For 13 crystals of space group R3m we calculated the density, volume per atom and basal-plane lattice thermal conductivity at 300 K with PET-OMAD-S, using UPET, and the results are collected in the following table. The mean atomic mass in the table is not a result of the calculations. It follows directly from the formula.

| crystal | density (g/cm³) | volume per atom (Å³) | mean atomic mass (u) | basal-plane lattice thermal conductivity at 300 K (W/(m K)) |
|---|---|---|---|---|
| AlInAsP | 4.27 | 24.08 | 61.9 | 30.92 |
| AlTlAsP | 5.63 | 24.86 | 84.3 | 17.18 |
| Zn5Se4S | 5.16 | 21.72 | 67.5 | 15.18 |
| YSc3InN5 | 5.64 | 12.03 | 40.9 | 10.47 |
| InGaZnO4 | 6.37 | 11.70 | 44.8 | 20.77 |
| Sc3AlInN5 | 5.30 | 10.86 | 34.7 | 10.19 |
| AlGa3InP5 | 3.96 | 21.20 | 50.6 | 35.37 |
| AlBSbAs | 4.75 | 20.47 | 58.6 | 15.21 |
| AlGaSbAs | 4.75 | 25.62 | 73.3 | 20.63 |
| ZnBeSe2 | 4.92 | 19.60 | 58.1 | 24.51 |
| AlGaAsP | 3.91 | 21.50 | 50.7 | 40.68 |
| Sc3GaInN5 | 5.84 | 11.08 | 38.9 | 8.27 |
| Ga2O3 | 6.05 | 10.29 | 37.5 | 6.78 |

The highest basal-plane lattice thermal conductivity at 300 K belongs to AlGaAsP (40.68 W/(m K)). The lowest basal-plane lattice thermal conductivity at 300 K belongs to Ga2O3 (6.78 W/(m K)). On the whole, the density goes down as the basal-plane lattice thermal conductivity at 300 K goes up: where the basal-plane lattice thermal conductivity at 300 K is higher, the density tends to be lower. Not every pair fits. InGaZnO4 has a basal-plane lattice thermal conductivity at 300 K of 20.77 W/(m K) and Sc3AlInN5 one of 10.19 W/(m K), so the basal-plane lattice thermal conductivity at 300 K of InGaZnO4 is higher, but the density of InGaZnO4 is higher: 6.37 g/cm³, compared with 5.30 g/cm³ for Sc3AlInN5. The mean basal-plane lattice thermal conductivity at 300 K is 31.04 W/(m K) for the 4 crystals that contain phosphorus and 14.67 W/(m K) for those that do not. The basal-plane lattice thermal conductivity at 300 K is almost identical for InGaZnO4 and AlGaSbAs, 20.77 W/(m K) against 20.63 W/(m K), yet their densities differ clearly, 6.37 g/cm³ against 4.75 g/cm³.